This table lists the density of states near the Fermi level, change in volume per atom and distance to the site's neighbours of 12 point defects in crystals that contain molybdenum. All values were calculated with PBEsol in Quantum ESPRESSO.

```
crystal      crystal structure                      defect  DOS within 0.4 eV of the Fermi level (states/eV per atom)  change in volume (%)  mean distance to neighbours (Å)
TiMo3                    Pm-3n   W-doped, cell of 32 atoms                                                      0.883                   0.1                            2.897
W2Mo                    I4/mmm  Fe-doped, cell of 27 atoms                                                      0.707                  −1.1                            2.697
HfMo2              cubic Laves                      25% Sc                                                      0.672                   0.0                            3.145
Mo                         bcc                     12.5% W                                                      0.635                   0.3                            2.711
Ti3Al8Mo                  Imm2                    12.5% Ga                                                      0.550                  −0.6                            2.796
HfMoC                     P31m   B-doped, cell of 27 atoms                                                      0.542                   0.8                            2.228
WMo                       Cmmm                    12.5% Nb                                                      0.510                   0.7                            2.738
Ta3Al2Mo3C4               P3m1                      25% Si                                                      0.506                  −0.8                            2.840
MoN                     P6_3mc                     12.5% B                                                      0.469                   1.3                            2.177
W2MoN3                   P-62c  Sn-doped, cell of 36 atoms                                                      0.452                   2.7                            2.394
TaWMo2P4                  Pmm2                       25% B                                                      0.398                  −5.2                            2.354
WMoN2                 P6_3/mmc   C-doped, cell of 32 atoms                                                      0.369                   0.2                            2.153
```

For W-doped TiMo3 the density of states near the Fermi level is 0.883 states/eV per atom. No crystal in the table goes above that. For C-doped WMoN2 it is 0.369 states/eV per atom, and none goes below. There is a trend here. As the distance to the site's neighbours goes up, the density of states near the Fermi level tends to go up too. Expect some exceptions. Here is a case that breaks the rule. Ta3Al2Mo3C4 with 25% Si has a distance to the site's neighbours of 2.840 Å, Fe-doped W2Mo one of 2.697 Å. So the distance to the site's neighbours is larger for Ta3Al2Mo3C4 with 25% Si. Its density of states near the Fermi level is 0.506 states/eV per atom, though, and that is lower than 0.707 states/eV per atom for Fe-doped W2Mo. Compare two groups. Group one: the 3 crystals that contain nitrogen, with a mean density of states near the Fermi level of 0.430 states/eV per atom. Group two: the rest, with 0.600 states/eV per atom.